## Crystals that contain cadmium: mean nearest-neighbour distance, density and formation energy

The mean nearest-neighbour distance, density and formation energy of 13 crystals that contain cadmium follow. They were calculated with UPET 0.3.1, using PET-OMat-S+D3(BJ). The mean atomic mass is taken directly from the formula.

| crystal | structure | mean nearest-neighbour distance (Å) | density (g/cm³) | formation energy (eV/atom) | mean atomic mass (u) |
|---|---|---|---|---|---|
| Be2CdHgS4 | P3m1 | 2.229 | 4.95 | -0.6334 | 57 |
| CdS | rock salt | 2.713 | 6.01 | -0.6357 | 72 |
| Cd6TeS5 | P31m | 2.560 | 5.00 | -0.6185 | 80 |
| Mg2Cd2HgSe5 | C2 | 2.589 | 5.22 | -0.7349 | 87 |
| Mg2Cd2HgTe2Se3 | P1 | 2.634 | 5.32 | -0.6146 | 97 |
| Cd4PTe2Br | Pmm2 | 2.625 | 5.26 | -0.3385 | 102 |
| ZnCd3Te3S | Amm2 | 2.635 | 5.56 | -0.3849 | 102 |
| Cd3HgSe4 | Pm | 2.655 | 6.12 | -0.4483 | 107 |
| Cd3Te2Se | P31m | 2.723 | 5.70 | -0.4095 | 112 |
| Cd5Te4Se | I-4 | 2.742 | 5.72 | -0.3889 | 115 |
| CdHgTeS | R3m | 2.617 | 6.50 | -0.2650 | 118 |
| CdHgTeSe | Pmm2 | 2.716 | 6.74 | -0.2719 | 130 |
| HgCdTe2 | R3m | 2.830 | 6.75 | -0.2150 | 142 |

In most cases a higher mean atomic mass goes with a higher formation energy. This is a tendency, not a law. An exception: Cd3Te2Se has a higher mean atomic mass than Cd4PTe2Br (112 u against 102 u). Its formation energy is lower all the same (-0.4095 eV/atom against -0.3385 eV/atom). Crystals that contain tellurium: 9 entries, mean formation energy -0.3896 eV/atom. All others: mean formation energy -0.6131 eV/atom.

These calculations do not show whether all of these crystals can be made. Some exist only on paper.